### Computed minimum direct gap, ionisation energy and surface energy relative to the bulk and H2 of films that contain silicon

The table below contains 14 films that contain silicon. For each of them it gives the minimum direct gap, ionisation energy and surface energy relative to the bulk and H2, which were calculated with PBEsol using GPAW 26.7.0.

| crystal | crystal structure | film | minimum direct gap (eV) | ionisation energy (eV) | surface energy against bulk and H2 (J/m²) |
|---|---|---|---|---|---|
| SiSn(001) | Pmma | 12.1 Å, H-capped | 0.265 | 4.38 | 0.813 |
| Si2Sn(010) | Imm2 | 18.4 Å, H-capped | 0.422 | 4.38 | 0.320 |
| Si3Ge2Sn(010) | Imm2 | 8.1 Å, H-capped | 0.807 | 4.40 | 0.262 |
| SiGe2Sn(010) | Fmm2 | 9.9 Å, H-capped | 0.745 | 4.46 | 0.459 |
| SiGe3(11-20) | R3m | 7.9 Å, H-capped | 1.112 | 4.49 | 0.316 |
| SiGe(0001) | R-3m | 19.2 Å, H-capped | 0.948 | 4.51 | 0.304 |
| Si2Ge3Sn(010) | Cm | 6.1 Å, H-capped | 1.342 | 4.65 | 0.292 |
| Si5Ge(11-20) | P3m1 | 7.8 Å, H-capped | 1.107 | 4.67 | 0.192 |
| Si3GeSn2(11-20) | P3m1 | 6.2 Å, H-capped | 1.400 | 4.72 | 0.245 |
| SiGe5(100) | Imm2 | 4.0 Å, H-capped | 2.026 | 4.91 | 0.317 |
| SiGe4Sn(11-20) | P3m1 | 4.1 Å, H-capped | 1.968 | 4.93 | 0.294 |
| Si3Sn(100) | Pmn2_1 | 4.0 Å, H-capped | 1.926 | 5.01 | 0.210 |
| SiC(11-20) | wurtzite | 4.6 Å, H-capped | 3.525 | 5.48 | 0.001 |
| Si3Ge(11-20) | P3m1 | 3.9 Å, H-capped | 3.077 | 5.57 | 0.217 |

Crystals with a larger minimum direct gap mostly have a higher ionisation energy as well, though not in every case. SiGe5(100) and Si3Sn(100) go against this tendency. The minimum direct gap of SiGe5(100) (2.026 eV) is larger than that of Si3Sn(100) (1.926 eV), yet its ionisation energy (4.91 eV) is lower than the ionisation energy of Si3Sn(100) (5.01 eV).